Below are the electron affinity, layer spacing and minimum direct gap of 6 sheets that contain nitrogen. Each value comes from a rev-vdW-DF2 calculation carried out in Quantum ESPRESSO 7.5.

| crystal | form | electron affinity (eV) | layer spacing (Å) | minimum direct gap (eV) |
|---|---|---|---|---|
| BN | turned 180°, B over N | 1.57 | 3.2982 | 4.7 |
| SnH4N2F2 | 2 layers | 2.93 | 4.9105 | 3.3 |
| Ge2IN | 2 layers | 4.42 | 9.6396 | 1.0 |
| MoSiH4N2 | 2 layers | 4.75 | 4.5912 | 2.0 |
| Ge2NCl | 2 layers | 4.81 | 10.1331 | 1.2 |
| ZrNCl | 2 layers | 4.97 | 9.2414 | 2.1 |

The largest layer spacing belongs to Ge2NCl (10.1331 Å) and the smallest to BN (3.2982 Å). Crystals with a larger layer spacing tend to have a smaller minimum direct gap. Not every pair fits, however. Compared with MoSiH4N2, SnH4N2F2 has the larger layer spacing, 4.9105 Å against 4.5912 Å, and still its minimum direct gap of 3.3 eV is larger than the 2.0 eV of MoSiH4N2.